Table of c-axis phonon-limited resistivity at 300 K and basal-plane product of resistivity and mean free path for crystals of space group P-6m2

Calculated values of the c-axis phonon-limited resistivity at 300 K and basal-plane product of resistivity and mean free path follow for 12 crystals of space group P-6m2. The method is r2SCAN, and the program is the unnamed code.

```
crystal	c-axis phonon-limited resistivity at 300 K (μΩ cm)	basal-plane product of resistivity and mean free path (×10⁻¹⁶ Ω m²)
Ti2CN	10	21.572
LaAlSi	43	40.995
W2SiB	31	12.863
VWN2	14	8.345
CuRu5	22	4.991
TaW2C3	105	10.615
InCu2Sb	11	10.659
Au3Pt	6	7.949
W2SiGe	9	24.919
Ir3Mo	22	6.025
ZrWC2	18	37.878
NbVN2	21	23.488
```

Between the basal-plane product of resistivity and mean free path and the c-axis phonon-limited resistivity at 300 K there is no clear relation in this data. Highest value of c-axis phonon-limited resistivity at 300 K: TaW2C3, 105 μΩ cm. Lowest value: Au3Pt, 6 μΩ cm.